Listed below are 9 crystals that contain iodine with their Poisson's ratio and elastic constant C33, calculated in UPET at the PET-MAD-S 1.6+D3(BJ) level.

```
crystal	structure	Poisson's ratio	C33 (GPa)
ScSbI6	R3	0.24	17.55
AuI	P4_2/ncm	0.34	30.41
MgZn3I8	P-3m1	0.27	24.77
MgScSe2I	I-4m2	0.35	98.79
SrCaI2F2	R-3m	0.31	25.21
ZnCdAsI	R3m	0.34	45.14
MgScS2I	I-4m2	0.35	100.47
ZnCdAsI	P3m1	0.29	53.85
SbAsI6	R3	0.22	22.35
```

In most cases, a higher Poisson's ratio goes with a higher elastic constant C33. The tendency does not hold for AuI compared with ZnCdAsI (P3m1). Although the Poisson's ratio of AuI is higher, at 0.34 against 0.29, its elastic constant C33 of 30.41 GPa is lower than the 53.85 GPa of ZnCdAsI (P3m1). Calculations of this kind do not show whether all of these crystals can be made. Some exist only on paper.